Lattice parameter a and maximum zone-centre phonon frequency without LO shift of crystals of space group P-6m2 that contain selenium

Below are lattice parameter a and maximum zone-centre phonon frequency without LO shift of 15 crystals of space group P-6m2 that contain selenium, calculated with rev-vdW-DF2 using CP2K.

| crystal | a (Å) | max. phonon at Γ, no LO shift (cm⁻¹) |
|---|---|---|
| WSeS | 3.239 | 420 |
| WTeSe | 3.455 | 285 |
| HfTaSe4 | 3.555 | 245 |
| MoSeS | 3.243 | 452 |
| TaPbSe2 | 3.482 | 271 |
| Al2SeS | 3.674 | 476 |
| Ba3Te2Se | 4.786 | 141 |
| ReSeS | 3.227 | 341 |
| TaMoSe4 | 3.393 | 331 |
| TaCdSe2 | 3.413 | 272 |
| WMoSe4 | 3.318 | 343 |
| Ca3Te2Se | 4.321 | 258 |
| TaSnSe4 | 3.632 | 224 |
| TaMoSe2S2 | 3.316 | 391 |
| ZrTaSe2 | 3.353 | 285 |

Lattice parameter a ranges from 3.227 Å for ReSeS up to 4.786 Å for Ba3Te2Se. On the whole, lattice parameter a runs against maximum zone-centre phonon frequency without LO shift: where the maximum zone-centre phonon frequency without LO shift is higher, the lattice parameter a tends to be smaller. Al2SeS and ZrTaSe2 go against this: Al2SeS has the higher maximum zone-centre phonon frequency without LO shift of the two (476 cm⁻¹ against 285 cm⁻¹), yet its lattice parameter a is larger, 3.674 Å against 3.353 Å. A mean lattice parameter a of 4.187 Å holds for the 3 crystals that contain tellurium, against 3.404 Å for the rest.